Computed volume per atom and formation energy of crystals that contain boron

Using the unnamed code with r2SCAN, we calculated the volume per atom and formation energy of 13 crystals that contain boron. Here are the numbers.

| crystal | volume per atom (Å³) | formation energy (eV/atom) |
|---|---|---|
| GeB4 (R-3m) | 9.70 | 0.335 |
| GaIn2B3Sb6 (P3m1) | 24.97 | 0.319 |
| Al2GaB3Sb6 (P3m1) | 23.47 | 0.232 |
| Ni2BC (Cc) | 8.05 | 0.185 |
| Al2CoB6 (R-3m) | 8.24 | -0.044 |
| B5SbAsP3 (R3m) | 13.32 | -0.140 |
| ThB12 (Fm-3m) | 8.44 | -0.260 |
| Ta6Si2B (P-62m) | 15.35 | -0.485 |
| NiMo3B3 (Cmcm) | 10.24 | -0.514 |
| YB2C2 (P4/mbm) | 10.21 | -0.589 |
| ScGaBN3 (P3m1) | 10.55 | -0.738 |
| Ti4In2BO (P-3m1) | 15.35 | -0.959 |
| Ca3BN3 (P4/mmm) | 14.58 | -1.269 |

Looking at the formation energy, GeB4 comes out on top with 0.335 eV/atom, and Ca3BN3 comes last with -1.269 eV/atom. The formation energy and the volume per atom appear unrelated in this table, at least in any clear way.